# Films that contain oxygen: computed electron affinity, band gap and ionisation energy

For 15 films that contain oxygen, the electron affinity, band gap and ionisation energy given here come from AM05 calculations run in SIESTA. The crystal structures were relaxed beforehand with PBEsol.

| crystal | crystal structure | film | electron affinity (eV) | band gap (eV) | ionisation energy (eV) |
|---|---|---|---|---|---|
| InHO2(100) | Pmn2_1 | 4.9 Å | 4.48 | 1.450 | 5.9 |
| SiGeAs2O(010) | Cc | 6.3 Å | 4.05 | 0.934 | 5.0 |
| BaCaZr2O6(100) | Imm2 | 5.8 Å | 0.64 | 3.951 | 4.6 |
| TiO2(101) | P4_2/mnm | 9.9 Å | 4.43 | 2.106 | 6.5 |
| HfTiO4(100) | P-42_1m | 9.4 Å | 4.38 | 2.934 | 7.3 |
| CdSnO3(11-20) | R-3 | 11.0 Å | 5.62 | 1.106 | 6.7 |
| InGaZnO4(11-20) | R3m | 6.6 Å | 4.50 | 1.720 | 6.2 |
| GeO2(110) | rutile | 6.3 Å | 6.09 | 1.790 | 7.9 |
| HfO2(100) | P4_2/nmc | 8.9 Å | 1.56 | 3.376 | 4.9 |
| SiO2(100) | rutile | 18.9 Å | 3.94 | 4.463 | 8.4 |
| LuYO3(11-20) | P6_3/mmc | 7.3 Å | 1.27 | 2.945 | 4.2 |
| VTlO3(010) | Pbcm | 11.0 Å | 3.91 | 2.723 | 6.6 |
| TaNbO5(010) | Cm | 3.8 Å | 3.79 | 2.643 | 6.4 |
| Al2O3(0001) | – | 9 Å, Al at the surface | 1.63 | 5.056 | 6.7 |
| BeO(10-10) | wurtzite | 4.7 Å | 1.44 | 5.970 | 7.4 |

Among these crystals, the largest electron affinity belongs to GeO2(110) and the smallest electron affinity to BaCaZr2O6(100). The band gap tends to run against the electron affinity: a larger electron affinity usually comes with a smaller band gap. The tendency does not hold for GeO2(110) and SiGeAs2O(010). With a larger electron affinity (6.09 eV against 4.05 eV), GeO2(110) still has a larger band gap (1.790 eV against 0.934 eV).